**A table of crystals of space group R-3: mean nearest-neighbour distance, elastic constant C44 and elastic constant C11**

What follows is a set of 12 crystals of space group R-3, with the mean nearest-neighbour distance, elastic constant C44 and elastic constant C11 of each worked out by calculation with PET-OMat-S in UPET.

\begin{tabular}{lrrr}
\hline
crystal & mean nearest-neighbour distance (Å) & C44 (GPa) & C11 (GPa) \\
\hline
TiFeBi2O6 & 2.09 & 47 & 170.75 \\
Ca2LaFeO6 & 2.05 & 42 & 199.10 \\
RbAgC2N2 & 1.63 & 3 & 11.87 \\
Na6InAuS4 & 2.64 & 6 & 27.14 \\
CaPtB2O6 & 1.55 & 40 & 252.35 \\
Na2PdO6 & 1.71 & 6 & 60.03 \\
ScInB2O6 & 1.54 & 66 & 303.54 \\
CdCoC2S6 & 1.88 & 12 & 124.09 \\
FeNiC2O6 & 1.47 & 43 & 237.58 \\
Li2TaNbO6 & 2.00 & 113 & 252.25 \\
MgTiO3 & 1.92 & 74 & 309.47 \\
AlNiO3 & 1.90 & 24 & 289.59 \\
\hline
\end{tabular}

- Li2TaNbO6 has the highest elastic constant C44 in the table, 113 GPa, and RbAgC2N2 the lowest elastic constant C44, 3 GPa.
- On the whole, crystals with a higher elastic constant C44 also have a higher elastic constant C11, though the rule is not strict.
- The trend is not without exceptions. The elastic constant C44 of TiFeBi2O6 is higher than that of AlNiO3, 47 GPa compared with 24 GPa, but the elastic constant C11 of TiFeBi2O6 is lower: 170.75 GPa against 289.59 GPa.
- Among the 9 crystals that contain oxygen, the mean elastic constant C44 comes to 51 GPa, whereas the other crystals average 7 GPa.